Here 13 sodium-doped crystals are set out with their distance to the site's neighbours and maximum gap near the Fermi level. None of these figures is measured: each was computed with PBEsol in the unnamed code.

```
crystal    crystal structure                      defect  mean distance to neighbours (Å)  max. gap near the Fermi level (eV)
PbTe               rock salt  Na-doped, cell of 32 atoms                           3.2170                               0.591
Pb5Te3Se2               R-3m  Na-doped, cell of 30 atoms                           3.0792                               0.660
K2PdCl4               P4/mmm  Na-doped, cell of 28 atoms                           3.0771                               1.873
CdTe             zinc blende  Na-doped, cell of 32 atoms                           2.9446                               0.770
KNbO3                   Amm2  Na-doped, cell of 30 atoms                           2.8236                               1.966
K2NbSbO6                Pmm2  Na-doped, cell of 40 atoms                           2.7883                               0.754
SrCaTi2O6              I-42m  Na-doped, cell of 40 atoms                           2.6599                               2.201
KPd2O3                  R-3m  Na-doped, cell of 48 atoms                           2.6309                               0.233
CaO2                    C2/c  Na-doped, cell of 54 atoms                           2.4540                               3.029
CaSc2O4                 Cmcm  Na-doped, cell of 42 atoms                           2.4432                               2.873
Li2ScInO4              I-4m2  Na-doped, cell of 32 atoms                           2.2452                               2.899
MgGeO3                   R-3  Na-doped, cell of 40 atoms                           2.2342                               3.798
CaGa2O4               spinel  Na-doped, cell of 28 atoms                           2.1651                               2.716
```

The distance to the site's neighbours is largest for Na-doped PbTe (3.2170 Å) and smallest for Na-doped CaGa2O4 (2.1651 Å). Crystals with a larger maximum gap near the Fermi level tend, on the whole, to have a smaller distance to the site's neighbours.

This does not hold for every pair. Although the maximum gap near the Fermi level of Na-doped K2PdCl4 (1.873 eV) is larger than that of Na-doped KPd2O3 (0.233 eV), the distance to the site's neighbours of Na-doped K2PdCl4 is larger: 3.0771 Å against 2.6309 Å. Of the crystals listed, 9 contain oxygen. Their mean distance to the site's neighbours is 2.4938 Å, against 3.0795 Å for the others.